C-axis Drude plasma energy and mean nearest-neighbour distance computed for crystals of two elements

Here are 9 crystals of two elements. For each I give the c-axis Drude plasma energy and mean nearest-neighbour distance as I calculated them at the PBEsol level with GPAW 26.7.0.

\begin{tabular}{lrr}
\hline
crystal & c-axis Drude plasma energy (eV) & mean nearest-neighbour distance (Å) \\
\hline
ZrB2 (P6/mmm) & 4.295 & 2.06 \\
V2B (CdI2 type) & 3.371 & 2.09 \\
Al2Co (P-3m1) & 6.391 & 2.43 \\
TiCu (P4/nmm) & 3.920 & 2.57 \\
IrRu (R-3m) & 9.575 & 2.68 \\
WMo2 (P-3m1) & 8.291 & 2.69 \\
W4Mo (R-3m) & 7.736 & 2.73 \\
Al4Cu (I4/m) & 10.545 & 2.73 \\
InBi (P4/mmm) & 6.835 & 3.39 \\
\hline
\end{tabular}

The spread in mean nearest-neighbour distance is set by InBi, at 3.39 Å, and ZrB2, at 2.06 Å. I see a general trend: a larger mean nearest-neighbour distance usually comes with a higher c-axis Drude plasma energy. InBi and IrRu don't fit the trend. Although InBi has the larger mean nearest-neighbour distance (3.39 Å versus 2.68 Å), its c-axis Drude plasma energy is lower: 6.835 eV against 9.575 eV.